Shear modulus, elastic constant C11 and Debye temperature calculated for crystals of three elements

Using MACE 0.3.16, the shear modulus, elastic constant C11 and Debye temperature were calculated at the MACE-MPA-0 level for 9 crystals of three elements, and the values are summarised in the following table.

```
crystal          structure  shear modulus (GPa)  C11 (GPa)  elastic Debye temperature (K)
CsAlS2               Fd-3m                 10.1       41.0                          198.6
SrSi2Ge2             P-3m1                 14.1       60.0                          216.5
NiPtSi               P-62m                 41.2      267.2                          266.6
W2MoN3              I4/mmm                 89.0      543.1                          397.0
CoNiCu                I4mm                 78.4      300.9                          440.7
TiAl10W               P312                 67.4      208.1                          515.5
AlInO3                 R32                 86.4      331.6                          579.1
CaGeO3    cubic perovskite                116.3      276.6                          722.0
Si4SnC5                I-4                134.0      339.0                          823.6
```

Broadly speaking, the Debye temperature follows the shear modulus: where one is higher, the other is usually higher. W2MoN3 and TiAl10W depart from this pattern: with 89.0 GPa against 67.4 GPa, W2MoN3 has the higher shear modulus, yet its Debye temperature of 397.0 K is lower than the 515.5 K found for TiAl10W. At 134.0 GPa, the shear modulus of Si4SnC5 is the highest in the set. The lowest value, 10.1 GPa, belongs to CsAlS2.